Table of electron affinity and band gap for films that contain zinc

For 12 films that contain zinc, the electron affinity and band gap were calculated with PBEsol+D3(BJ), using SIESTA 5.4.2, and are collected in the following table. The crystal structures had been relaxed with PBEsol before these calculations were made.

| crystal | crystal structure | film | electron affinity (eV) | band gap (eV) |
|---|---|---|---|---|
| ZnSnO3(0001) | R-3 | 18.7 Å | 4.993 | 1.8 |
| InGaZnO4(11-20) | R3m | 6.6 Å | 4.689 | 1.7 |
| Zn3Hg3Se4S2(100) | – | 11 Å, S at the surface | 4.356 | 1.2 |
| ZnHgSe2(100) | – | 11 Å, Se at the surface | 4.321 | 1.1 |
| Zn3Hg3Te2Se4(100) | – | 11 Å, Te at the surface | 4.126 | 0.7 |
| ZnSiCS(11-20) | R3m | 8.2 Å | 4.006 | 0.7 |
| Zn4HgS5(11-20) | R3m | 7.7 Å | 3.873 | 2.1 |
| ZnCd3Se4(010) | Cm | 6.3 Å | 3.742 | 2.1 |
| MgZnCd3Te5(11-20) | R3m | 9.0 Å | 3.491 | 1.9 |
| Mg3ZnO4(010) | C2/m | 4.5 Å | 3.292 | 0.7 |
| ZnCdTe2(11-20) | R3m | 4.4 Å | 2.950 | 2.5 |
| K4ZnAs2(11-20) | R-3m | 14.2 Å | 1.884 | 0.4 |

Of all crystals listed, ZnCdTe2(11-20) has the largest band gap, at 2.5 eV, and K4ZnAs2(11-20) the smallest, at 0.4 eV. No clear relation between the band gap and the electron affinity can be seen in this table.